# Gap between filled and empty levels and maximum atomic spin moment of point defects in crystals that contain indium

This table gathers calculated values of gap between filled and empty levels and maximum atomic spin moment for 8 point defects in crystals that contain indium. The calculations used r2SCAN and were run in VASP 6.6.1.

```
crystal	crystal structure	defect	gap between filled and empty levels (eV)	max. spin moment of an atom (μB)
MgInBr3	Pnma	4.17% Te	0.411	0.296
Al3Ga2InN6	Pm	Al vacancy (site 2 of 3), cell of 23 atoms	0.261	0.562
AlIn2N3	Cm	4.17% Si	0.143	0.186
InSb	zinc blende	Sb-on-In antisite, cell of 32 atoms	0.119	0.001
GaInTe2	I4/mcm	Mn-doped, cell of 32 atoms	0.000	4.771
AlGa2In3N6	Cm	Cd-doped, cell of 36 atoms	0.000	0.172
AlInP2	P-4m2	12.5% Pb	0.000	0.092
GaInO3	P6_3/mmc	Ni-doped, cell of 40 atoms	0.000	0.805
```

We find no clear connection between the maximum atomic spin moment and the gap between filled and empty levels in this set.